## Films with (11-20) faces: minimum direct gap and electron affinity

We used Quantum ESPRESSO with RPBE to calculate the minimum direct gap and electron affinity of 9 films with (11-20) faces. The table shows the values. Before these calculations, the structures were relaxed with PBEsol.

| crystal | crystal structure | film | minimum direct gap (eV) | electron affinity (eV) |
|---|---|---|---|---|
| Ge3Pb2Te5(11-20) | – | 10 Å, Pb at the surface | 0.32 | 3.56 |
| GeTe(11-20) | – | 10 Å, Ge at the surface | 0.61 | 4.06 |
| AlGaAsN(11-20) | P3m1 | 7.0 Å | 1.00 | 3.77 |
| InAlSb2(11-20) | P3m1 | 11.2 Å | 1.23 | 3.79 |
| AlSb(11-20) | wurtzite | 8.7 Å | 1.32 | 3.66 |
| MgZnO2(11-20) | R3m | 9.7 Å | 2.14 | 3.31 |
| Zn4CdS5(11-20) | R3m | 7.7 Å | 2.51 | 3.55 |
| AlGaPN(11-20) | P3m1 | 3.5 Å | 2.53 | 3.00 |
| Al2O3(11-20) | R-3 | 4.8 Å | 3.66 | 3.25 |

The largest electron affinity in the table is that of GeTe(11-20), 4.06 eV. The smallest is that of AlGaPN(11-20), 3.00 eV. In general, a larger electron affinity goes with a smaller minimum direct gap, with some exceptions. An exception is InAlSb2(11-20). Its electron affinity is larger than that of Ge3Pb2Te5(11-20) (3.79 eV against 3.56 eV), but its minimum direct gap is larger: 1.23 eV against 0.32 eV. With almost equal electron affinities (3.56 eV and 3.55 eV), Ge3Pb2Te5(11-20) and Zn4CdS5(11-20) still differ in minimum direct gap: 0.32 eV against 2.51 eV.